For 8 crystals that contain aluminium, the effective hole mass, minimum direct gap and effective electron mass were computed with r2SCAN, using GPAW. The results are given in the table. Structural relaxation was done beforehand with PBEsol. The mean atomic mass is included for reference. It is fixed by the formula, not computed.

| crystal | structure | hole mass (mₑ) | minimum direct gap (eV) | mean atomic mass (u) | electron mass (mₑ) |
|---|---|---|---|---|---|
| LiAlO2 | P4_12_12 | 2.6 | 5.5 | 16 | 0.5 |
| ScAl2InO6 | P-3m1 | 1.6 | 3.8 | 31 | 0.5 |
| AlBN2 | P3m1 | 0.8 | 5.6 | 16 | 0.5 |
| Na2LiAlH6 | Fm-3m | 0.6 | 3.5 | 9 | 0.5 |
| AlB2PN2 | I-4m2 | 0.4 | 1.5 | 18 | 0.3 |
| AlBP2 | R3m | 0.3 | 1.8 | 25 | 0.3 |
| Al2AsP | F-43m | 0.3 | 1.8 | 40 | 0.3 |
| AlGaInP3 | P3m1 | 0.3 | 1.6 | 51 | 0.2 |

The mean effective hole mass is 0.3 mₑ for the 4 crystals that contain phosphorus and 1.4 mₑ for all others. The effective hole mass and the effective electron mass tend to go together in this table: a larger effective hole mass usually comes with a larger effective electron mass.